Band gap and volume per atom for crystals of space group P3_221

Listed are 6 crystals of space group P3_221 with their band gap and volume per atom, all computed at the r2SCAN+D3(BJ) level in the unnamed code.

| crystal | band gap (eV) | volume per atom (Å³) |
|---|---|---|
| TiO2 | 3.933 | 19.525 |
| HgS | 1.732 | 24.065 |
| HgO | 1.641 | 16.281 |
| HgSe | 1.113 | 26.382 |
| CdSe | 0.904 | 24.272 |
| CuO | 0.000 | 9.173 |

Knowing the volume per atom says little here about the band gap. The volume per atom grows steadily as one element is replaced by the next heavier member of its group (HgO 16.281 Å³, HgS 24.065 Å³, HgSe 26.382 Å³). Of the crystals, 3 contain oxygen. Their mean volume per atom is 14.993 Å³, against 24.906 Å³ for the rest. Of these crystals, HgSe has the largest volume per atom, at 26.382 Å³, and CuO the smallest volume per atom, at 9.173 Å³.